**How crystals of the Cu3Au type compare in density and volume per atom**

For 20 crystals of the Cu3Au type, we calculated the density and volume per atom with PBE, using VASP 6.6.1, and gathered the results in the table. Mean atomic masses need no calculations of this kind, since the formula fixes them.

```
crystal  density (g/cm³)  mean atomic mass (u)  volume per atom (Å³)
TiAl3               3.40                    32                 15.75
NaS3                2.80                    30                 17.66
Ru3P               10.34                    84                 13.42
Ti3Se               5.82                    56                 15.88
W3O                15.99                   142                 14.73
LiSc3               2.52                    35                 23.37
Nb3Pb              10.40                   121                 19.40
RuAs3               7.97                    81                 16.98
Ca3Lu               3.18                    74                 38.54
KRh3                8.43                    87                 17.13
Pd3Cl               8.94                    89                 16.47
Co3O                7.39                    48                 10.83
MoH3                6.68                    25                  6.15
Ag3Os              12.68                   128                 16.82
CaRu3               8.78                    86                 16.24
Ca3Bi               4.09                    82                 33.44
AsO3                5.25                    31                  9.71
SrB3                3.51                    30                 14.21
RhSi3               5.51                    47                 14.09
Hf3H               11.77                   134                 18.92
```

A higher mean atomic mass mostly comes with a higher density. Ca3Lu and MoH3 go against this trend. Ca3Lu has the higher mean atomic mass (74 u against 25 u), yet its density is lower, at 3.18 g/cm³ against 6.68 g/cm³.

The heavier atoms of Ca3Lu would, on their own, make it denser than MoH3. What turns this around is the volume per atom, 38.54 Å³ for Ca3Lu and 6.15 Å³ for MoH3. Density is mean atomic mass divided by that volume, so Ca3Lu ends up the less dense of the two. Of all the crystals here, W3O has the highest density (15.99 g/cm³) and LiSc3 the lowest (2.52 g/cm³).